All values in this table were calculated with r2SCAN+rVV10, using VASP. It covers the volume per atom and band gap of 11 crystals that contain iodine.

| crystal | volume per atom (Å³) | band gap (eV) |
|---|---|---|
| CuI (CsCl type) | 23.84 | 0.0 |
| MgI2 (CdI2 type) | 34.18 | 4.1 |
| NaNbI6 (R-3) | 37.33 | 0.7 |
| ZrSnI6 (R-3) | 39.49 | 1.2 |
| BAsI6 (Fm-3m) | 39.76 | 0.0 |
| K3SI (Pm-3m) | 41.78 | 2.1 |
| KI (rock salt) | 42.99 | 4.6 |
| NaI (zinc blende) | 43.30 | 4.3 |
| SrSiI6 (R-3m) | 43.45 | 0.2 |
| BAsI6 (R-3m) | 45.15 | 0.7 |
| ZrSnI6 (Fm-3m) | 53.03 | 1.8 |

The data showed no consistent trend between the band gap and the volume per atom.